# The band gap and volume per atom of crystals of four elements

For 12 crystals of four elements, the band gap and volume per atom were computed with OFR2 in VASP 6.6.1, and the results appear in the table.

| crystal | band gap (eV) | volume per atom (Å³) |
|---|---|---|
| PdPtSiGe (Pmn2_1) | 0.0 | 15.5 |
| Na2AlGaS4 (I-4) | 3.3 | 22.1 |
| AlGaAg2S4 (I-4) | 1.6 | 21.0 |
| Cu2HgSnTe4 (Fmm2) | 0.0 | 29.6 |
| Mg2Zn2CdS5 (I-4m2) | 2.3 | 21.5 |
| Zr3Al3PdIr2 (P-62m) | 0.0 | 17.2 |
| In3AgAs2Te2 (P-4m2) | 0.0 | 30.5 |
| Zr3Al3Ag2Pd (P-62m) | 0.0 | 18.0 |
| Ba3CaRu2Se9 (P-3m1) | 0.0 | 26.2 |
| GaCdAsSe (R3m) | 0.4 | 25.0 |
| CoNiIrSi6 (P3m1) | 0.0 | 13.5 |
| Mg2Zn2CdSe5 (I-4m2) | 1.7 | 24.8 |

No crystal in the table exceeded the volume per atom of In3AgAs2Te2, which came to 30.5 Å³, and none fell below the 13.5 Å³ of CoNiIrSi6. Across these crystals, the volume per atom and the band gap appeared to vary independently. For the 3 crystals that contain palladium, the average volume per atom was 16.9 Å³. The remaining crystals averaged 23.8 Å³.